## Crystals that contain arsenic: band gaps

This table presents the band gaps of 15 crystals that contain arsenic. The values were computed with PBE+D3(BJ) using SIESTA 5.4.2. The atomic positions and cell shapes had been optimized beforehand with PBEsol. The mean atomic mass given in the table is derived from the composition rather than from the calculations. Measured band gaps are usually larger than those obtained with PBE+D3(BJ). Such calculations leave open whether every crystal listed can be made. Some exist only on paper.

| crystal | structure | mean atomic mass (u) | band gap (eV) |
|---|---|---|---|
| Al4AsP3 | Cm | 34 | 1.45 |
| B3SbAsP | Cm | 43 | 0.72 |
| AlGa2AsP2 | I-4m2 | 51 | 1.50 |
| Al4Sb2AsP | Pm | 57 | 0.50 |
| Na3AsSe4 | P-42_1c | 57 | 0.49 |
| GaAlAs2 | P3m1 | 62 | 0.88 |
| AlGa2As3 | Imm2 | 65 | 1.03 |
| Al5In2Sb4AsP2 | Cm | 71 | 0.63 |
| AlGa3In2As6 | Cm | 76 | 0.32 |
| Ga3InAs4 | P-4m2 | 78 | 0.28 |
| In6SbAs2P3 | P31m | 88 | 0.00 |
| AlIn2SbAs2 | Imm2 | 88 | 0.19 |
| AlGaIn4Sb2As4 | C2 | 92 | 0.00 |
| GaIn2SbAs2 | Imm2 | 95 | 0.00 |
| GaIn7Sb2As6 | Pm | 98 | 0.00 |

A higher mean atomic mass is usually accompanied by a smaller band gap in this table. Not every crystal fits. AlGa2As3 has a higher mean atomic mass than Al4Sb2AsP (65 u against 57 u), but a larger band gap (1.03 eV against 0.50 eV). A mean band gap of 0.18 eV is found for the 8 entries that contain indium, against 0.94 eV for the rest of the table.